**Calculated formation energy, transverse speed of sound, longitudinal speed of sound and Poisson's ratio for a set of crystals of three elements**

The table below collects the formation energy, transverse speed of sound, longitudinal speed of sound and Poisson's ratio of 8 crystals of three elements, all of which were calculated at the MACE-MPA-0 level with MACE 0.3.16.

```json
[
  {"crystal": "BaZrO3", "structure": "cubic perovskite", "formation energy (eV/atom)": -3.38, "transverse speed of sound (km/s)": 3.8, "longitudinal speed of sound (km/s)": 6.65, "Poisson's ratio": 0.26},
  {"crystal": "Sc3GaN4", "structure": "C2/m", "formation energy (eV/atom)": -1.45, "transverse speed of sound (km/s)": 5.0, "longitudinal speed of sound (km/s)": 8.58, "Poisson's ratio": 0.25},
  {"crystal": "Hf2CrN3", "structure": "C2/m", "formation energy (eV/atom)": -1.31, "transverse speed of sound (km/s)": 2.7, "longitudinal speed of sound (km/s)": 5.27, "Poisson's ratio": 0.31},
  {"crystal": "Ir3RuO8", "structure": "Immm", "formation energy (eV/atom)": -1.00, "transverse speed of sound (km/s)": 2.9, "longitudinal speed of sound (km/s)": 6.04, "Poisson's ratio": 0.35},
  {"crystal": "Cs2TeSe2", "structure": "Cmc2_1", "formation energy (eV/atom)": -0.87, "transverse speed of sound (km/s)": 1.2, "longitudinal speed of sound (km/s)": 2.10, "Poisson's ratio": 0.28},
  {"crystal": "Ta2MoN3", "structure": "R32", "formation energy (eV/atom)": -0.84, "transverse speed of sound (km/s)": 3.3, "longitudinal speed of sound (km/s)": 6.68, "Poisson's ratio": 0.34},
  {"crystal": "CrPtSb2", "structure": "P-3m1", "formation energy (eV/atom)": -0.21, "transverse speed of sound (km/s)": 1.9, "longitudinal speed of sound (km/s)": 3.67, "Poisson's ratio": 0.33},
  {"crystal": "AgAsS2", "structure": "R-3m", "formation energy (eV/atom)": -0.04, "transverse speed of sound (km/s)": 2.0, "longitudinal speed of sound (km/s)": 4.30, "Poisson's ratio": 0.36}
]
```

Of the crystals in the table, AgAsS2 has the highest formation energy, at -0.04 eV/atom, while BaZrO3 has the lowest, at -3.38 eV/atom. In most of these crystals a higher formation energy is matched by a higher Poisson's ratio, although this holds as a tendency rather than a rule. One departure from the trend concerns CrPtSb2 and Ir3RuO8. Although the formation energy of CrPtSb2 is higher, at -0.21 eV/atom compared with -1.00 eV/atom, its Poisson's ratio is lower, 0.33 against 0.35.